## Lattice parameter a, maximum zone-centre phonon frequency without LO shift and Debye temperature across crystals with the Heusler structure, calculated values

The table below lists the lattice parameter a, maximum zone-centre phonon frequency without LO shift and Debye temperature of 15 crystals with the Heusler structure, which I calculated with PBEsol in Quantum ESPRESSO.

| crystal | a (Å) | max. phonon at Γ, no LO shift (cm⁻¹) | elastic Debye temperature (K) |
|---|---|---|---|
| Cs2HgSe | 8.4337 | 79.88 | 116 |
| YPd2Pb | 6.7786 | 156.18 | 194 |
| HfZnCu2 | 6.0811 | 197.80 | 290 |
| Ca2AuP | 7.0394 | 200.78 | 291 |
| ScAlAu2 | 6.5027 | 238.51 | 200 |
| ScInNi2 | 6.1794 | 247.45 | 371 |
| ScGaNi2 | 5.9554 | 277.75 | 388 |
| MgNi2Sb | 6.0994 | 282.11 | 336 |
| HfAlNi2 | 6.0213 | 286.03 | 320 |
| TiAlCu2 | 5.9526 | 294.94 | 449 |
| NbAlRu2 | 6.1226 | 308.37 | 502 |
| LiIn2Rh | 6.4182 | 342.85 | 293 |
| NaLi2P | 6.2049 | 349.91 | 528 |
| LiAlAg2 | 6.2372 | 368.42 | 316 |
| LiCu2Si | 5.6678 | 452.74 | 483 |

I see a tendency for the maximum zone-centre phonon frequency without LO shift to follow the Debye temperature: where the Debye temperature is higher, the maximum zone-centre phonon frequency without LO shift is mostly higher too. One exception is ScGaNi2: its Debye temperature is higher than that of LiIn2Rh (388 K against 293 K), yet its maximum zone-centre phonon frequency without LO shift is lower (277.75 cm⁻¹ against 342.85 cm⁻¹).